## Calculated bulk modulus, Young's modulus and Debye temperature for crystals that contain zirconium

With PET-OMAD-S in UPET, the bulk modulus, Young's modulus and Debye temperature were calculated for 16 crystals that contain zirconium. The results are listed in the table. The mean atomic mass is not a result of the calculations. It follows from the formula.

```
crystal        structure  bulk modulus (GPa)  mean atomic mass (u)  Young's modulus (GPa)  elastic Debye temperature (K)
ZrHf2TiN4             Cm              239.21                 69.01                    358                          551.2
ZrN            NiAs type              223.67                 52.62                    291                          574.3
ZrNiSi              Pnma              160.27                 59.33                    237                          506.6
Zr2TiTaSi8          Amm2              137.72                 53.00                    225                          530.1
Zr3HfSi8            Amm2              127.59                 56.40                    225                          522.0
ZrSi                Pnma              133.17                 59.65                    221                          505.4
CaZrIr4             Pmma              204.39                150.03                    220                          309.1
Zr3CN                R3m              154.08                 59.94                    214                          477.5
ZrRu           CsCl type              183.86                 96.15                    203                          371.0
Zr2HfAlN            Cmcm              128.30                 80.39                    192                          401.6
ZrPtSi      half-Heusler              154.38                104.80                    156                          316.0
ZrNi                Cmcm              132.23                 74.96                    106                          297.5
ZrCd3             I4/mmm               82.01                107.11                     80                          226.4
BaZrS3              Pnma               51.86                 64.95                     75                          293.7
ZrHfRu2Sb2           R3m              136.70                119.23                     73                          201.9
ZrTaV4        I2_12_12_1              149.00                 79.32                     66                          222.4
```

The Debye temperature and the Young's modulus tend to rise together. A higher Debye temperature is mostly found with a higher Young's modulus. Against this tendency, the Young's modulus of Zr2HfAlN (192 GPa) is lower than that of CaZrIr4 (220 GPa), although Zr2HfAlN has a higher Debye temperature (401.6 K against 309.1 K). Of all entries, the Debye temperature of ZrN is highest (574.3 K). That of ZrHfRu2Sb2 is lowest (201.9 K).